Results for single layers, band gap and ionisation energy

Here are calculated values for 7 single layers, covering band gap and ionisation energy, obtained with rVV10 using Quantum ESPRESSO. Before these calculations, all structures had been relaxed with PBE.

| crystal | band gap (eV) | ionisation energy (eV) |
|---|---|---|
| HfSnS4 | 0.3 | 6.706 |
| ZrSnS4 | 0.2 | 6.684 |
| ZrHf2TiS8 | 0.7 | 6.403 |
| ZrTiPt2S8 | 0.6 | 6.145 |
| MoTeSe | 1.2 | 5.142 |
| CaCdH4O4 | 2.7 | 4.767 |
| CaHgH4O4 | 1.7 | 4.528 |

- As a rough rule in this table, the band gap is smaller for crystals whose ionisation energy is higher, although not every pair follows it.
- This does not hold for HfSnS4 and ZrSnS4: the ionisation energy of HfSnS4 is higher (6.706 eV compared with 6.684 eV), but its band gap is larger, 0.3 eV against 0.2 eV.
- For the 4 crystals that contain sulfur, the mean band gap is 0.4 eV. The rest of the table averages 1.9 eV.
- Of all the entries, CaCdH4O4 shows the largest band gap (2.7 eV) and ZrSnS4 the smallest (0.2 eV).